Calculated formation energy, minimum direct gap, volume per atom and density of crystals of three elements

The following table gives 9 crystals of three elements together with their formation energy, minimum direct gap, volume per atom and density, as obtained from PBEsol calculations run in GPAW 26.7.0.

| crystal | structure | formation energy (eV/atom) | minimum direct gap (eV) | volume per atom (Å³) | density (g/cm³) |
|---|---|---|---|---|---|
| Mg2SiO4 | P-3m1 | −2.7956 | 4.650 | 10.5 | 3.17 |
| PbTiO3 | cubic perovskite | −2.3457 | 1.558 | 12.1 | 8.33 |
| Y4InN5 | Immm | −1.4539 | 0.798 | 13.9 | 6.45 |
| Ca2HN | P-3m1 | −0.7883 | 1.766 | 15.9 | 2.49 |
| NaAsSe2 | R3m | −0.5088 | 1.236 | 22.9 | 4.65 |
| Al5InAs6 | Cm | −0.3908 | 1.454 | 23.7 | 4.08 |
| CsKH2 | R-3m | −0.1950 | 2.365 | 26.0 | 2.78 |
| SiPbP2 | P3m1 | 0.0506 | 0.870 | 26.1 | 4.72 |
| Mg3TeSe2 | P6_3mc | −1.0676 | 1.676 | 28.4 | 3.50 |

The formation energy is highest for SiPbP2 (0.0506 eV/atom) and lowest for Mg2SiO4 (−2.7956 eV/atom). The formation energy follows the volume per atom fairly well here. In most pairs of crystals, the one with the larger volume per atom also has the higher formation energy. Not every pair follows this pattern. Compare Mg3TeSe2 and Al5InAs6: Mg3TeSe2 has the larger volume per atom, 28.4 Å³ to 23.7 Å³, and still its formation energy, −1.0676 eV/atom, is lower than the −0.3908 eV/atom of Al5InAs6.